This table holds calculated band gap and c/a ratio for 11 crystals that contain indium. The method is PBEsol, the unnamed program.

| crystal | structure | band gap (eV) | c/a |
|---|---|---|---|
| CdIn2Se4 | P-42m | 0.88 | 1.023 |
| Ti2InC | P6_3/mmc | 0.00 | 4.516 |
| InSe | P6_3/mmc | 0.43 | 4.126 |
| Ti2InN | P6_3/mmc | 0.00 | 4.547 |
| AlZnInO4 | R3m | 1.80 | 7.867 |
| InMo3Se3 | P6_3/m | 0.00 | 0.511 |
| Ti2InB2 | P-6m2 | 0.00 | 2.562 |
| AgInTe2 | chalcopyrite | 0.08 | 1.985 |
| In2S3 | corundum | 0.45 | 2.679 |
| SrZnIn3 | I4mm | 0.00 | 2.624 |
| In2O3 | corundum | 1.11 | 2.637 |

The c/a ratio does not follow the band gap in any clear way here. The 3 crystals that contain selenium have a mean c/a ratio of 1.887, the others one of 3.677. The c/a ratio ranges from 0.511 for InMo3Se3 to 7.867 for AlZnInO4.

Measured band gaps are usually larger than those from PBEsol.